Minimum direct gaps for crystals that contain tin

We calculated the minimum direct gaps for 8 crystals that contain tin with rVV10 in VASP 6.6.1, and the results are listed below. Before these calculations, the crystal structures had been relaxed with a different method, r2SCAN. The mean atomic mass only depends on which atoms are in the formula, so it is not part of the calculated results.

```
crystal	structure	mean atomic mass (u)	minimum direct gap (eV)
Cd2SnO4	Imma	58	0.2
Si3Sn	Pmn2_1	51	0.3
ZrSnO4	P2_1/c	46	2.6
Mg2SnO4	Imma	33	2.7
Sr2TiSnO6	Fm-3m	44	3.1
Sr2HfSnO6	Fm-3m	57	4.0
Sr2ZrSnO6	Fm-3m	48	4.1
Sr2ZrSnO6	I4/m	48	4.2
```

The minimum direct gap runs from 0.2 eV for Cd2SnO4 up to 4.2 eV for Sr2ZrSnO6 (I4/m). Knowing the minimum direct gap of a crystal here does not tell you much about its mean atomic mass. For Sr2TiSnO6 3.1 eV, Sr2ZrSnO6 (Fm-3m) 4.1 eV, Sr2HfSnO6 4.0 eV, where one element moves down its group and the rest stays the same, the minimum direct gap does not follow a single direction. One caution: these calculations can't show whether every crystal here can be made. Some are only known on paper.